## Table of density of states near the Fermi level and degree of spin polarisation near the Fermi level for crystals that contain carbon

The following table holds calculated values of the density of states near the Fermi level and degree of spin polarisation near the Fermi level for 12 crystals that contain carbon. The calculations were done with PBE in Quantum ESPRESSO. The crystal structures had been relaxed with PBEsol before these calculations were made. The mean atomic mass is not a result of the calculations but follows directly from the formula.

```
crystal      structure  mean atomic mass (u)  DOS within 0.2 eV of the Fermi level (states/eV per atom)  degree of spin polarisation (%)
TiWCN             P3m1                  64.4                                                      0.318                               12
FeSe3C            R-3c                  61.0                                                      0.443                                9
TaMnC            I-4m2                  82.6                                                      0.553                               35
Ca3TiAs2C        P-6m2                  47.1                                                      0.557                                5
Ti4Fe2CN         P-3m1                  41.1                                                      0.604                                6
NbMnC            I-4m2                  53.3                                                      0.625                               24
Ti4Cr2CN         P-3m1                  40.2                                                      0.658                                5
Zn2Fe3Co3C2       P4mm                  49.9                                                      0.706                               70
Cd2Fe3Co3C2       P4mm                  59.3                                                      0.852                               55
FeCO3             R-3c                  23.2                                                      0.865                              100
Cr4CN3           Pm-3m                  32.8                                                      0.884                               56
AlFe3C           Pm-3m                  41.3                                                      0.936                               58
```

The density of states near the Fermi level is almost equal for Cd2Fe3Co3C2 (0.852 states/eV per atom) and FeCO3 (0.865 states/eV per atom), whereas the degree of spin polarisation near the Fermi level differs clearly, at 55 % against 100 %. A tendency can be seen for the degree of spin polarisation near the Fermi level to be higher where the density of states near the Fermi level is higher. An exception is seen with Ti4Cr2CN and TaMnC: Ti4Cr2CN has the higher density of states near the Fermi level (0.658 states/eV per atom against 0.553 states/eV per atom), yet its degree of spin polarisation near the Fermi level (5 %) is lower than that of TaMnC (35 %). Averaged over the 4 crystals that contain titanium, the degree of spin polarisation near the Fermi level comes to 7 %. The other crystals give a mean of 51 %.